Computed mean nearest-neighbour distance and density for a set of crystals that contain arsenic

The following table summarises calculated mean nearest-neighbour distance and density for 9 crystals that contain arsenic, obtained with LDA in SIESTA 5.4.2.

```
crystal,structure,mean nearest-neighbour distance (Å),density (g/cm³)
CsZn4Bi2As,P4/mmm,2.80,7.29
NaMgAs,P4/nmm,2.74,3.07
Al2In3Sb3As2,Imm2,2.64,5.17
Ga2In4Sb3As3,P-4m2,2.61,5.67
In2AsP,R3m,2.56,5.27
GaIn2As3,I-4m2,2.55,5.56
TiVAs,P4/nmm,2.52,6.32
B3BiAs2,P3m1,2.10,6.90
V2SbAsO8,P1,1.81,5.29
```

Of the crystals listed, CsZn4Bi2As has the highest density (7.29 g/cm³), while the lowest density belongs to NaMgAs (3.07 g/cm³). No clear relation between the density and the mean nearest-neighbour distance is apparent in this table. The density is nearly identical for In2AsP and V2SbAsO8, at 5.27 g/cm³ and 5.29 g/cm³, but their mean nearest-neighbour distance differs markedly, being 2.56 Å and 1.81 Å respectively.